### Computed ionisation energy and minimum direct gap for films that contain arsenic

Using VASP at the r2SCAN+D4 level, I obtained the ionisation energy and minimum direct gap of 10 films that contain arsenic, as listed below. All structures were first relaxed with PBEsol, and I used them as they were.

```
crystal            crystal structure                    film  ionisation energy (eV)  minimum direct gap (eV)
Al2AsP(11-20)                    R3m                   3.9 Å                   6.093                     2.53
Ga3As2N(100)                    Imm2                   7.5 Å                   5.469                     1.65
In4AsPN2(100)                      –  8 Å, As at the surface                   5.409                     1.19
In2AsP(110)                        –   9 Å, P at the surface                   5.337                     1.24
InAs(110)                          –  9 Å, As at the surface                   5.141                     1.19
B10As2P3N5(11-20)                  –  7 Å, As at the surface                   5.006                     1.20
GaIn2SbAs2(11-20)               P3m1                   8.6 Å                   4.964                     1.08
In2AsN(110)                        –   9 Å, N at the surface                   4.933                     0.16
BaZn2As2(101)                      –  8 Å, As at the surface                   4.659                     0.99
In2SbAs(110)                       –  9 Å, Sb at the surface                   4.655                     0.97
```

In most cases, the crystal with the larger minimum direct gap also has the higher ionisation energy. One counterexample is B10As2P3N5(11-20) compared with In4AsPN2(100). Its minimum direct gap is larger (1.20 eV versus 1.19 eV), while its ionisation energy is lower (5.006 eV versus 5.409 eV). The 6 crystals that contain indium have a mean minimum direct gap of 0.97 eV. For the others the mean is 1.59 eV.